The table below lists the distance to the site's neighbours, density of states near the Fermi level and maximum atomic spin moment of 8 point defects in crystals that contain iron. I calculated all values with PBE in Quantum ESPRESSO.

```
crystal    crystal structure                                            defect  mean distance to neighbours (Å)  DOS within 0.4 eV of the Fermi level (states/eV per atom)  max. spin moment of an atom (μB)
HfFe2            cubic Laves                                            25% Zr                             2.94                                                       0.77                               2.0
Fe3Sn               P6_3/mmc                                          16.7% Zn                             2.68                                                       0.69                               2.4
AlFe3                  Fm-3m                        Mo-doped, cell of 32 atoms                             2.51                                                       0.95                               2.5
Fe2As                 P4/nmm                                            25% Ge                             2.51                                                       0.95                               2.5
FeCoSi                 P-3m1  25% Ga, −1.2% biaxial strain in the (0001) plane                             2.60                                                       0.60                               2.8
FeRu2Si              Heusler                        Pd-doped, cell of 32 atoms                             2.61                                                       0.66                               3.1
CdFeO2                  R-3m                                             25% N                             2.24                                                       0.69                               3.5
Ba2FeMoO6              Fm-3m                        Ta-doped, cell of 40 atoms                             2.01                                                       0.19                               3.6
```

The largest maximum atomic spin moment in the table belongs to Ta-doped Ba2FeMoO6, at 3.6 μB, and the smallest to HfFe2 with 25% Zr, at 2.0 μB. On the whole, the distance to the site's neighbours is smaller where the maximum atomic spin moment is larger, though not in every case. Compare Pd-doped FeRu2Si with Mo-doped AlFe3. Although Pd-doped FeRu2Si has the larger maximum atomic spin moment, 3.1 μB against 2.5 μB, its distance to the site's neighbours of 2.61 Å is larger than that of Mo-doped AlFe3, 2.51 Å.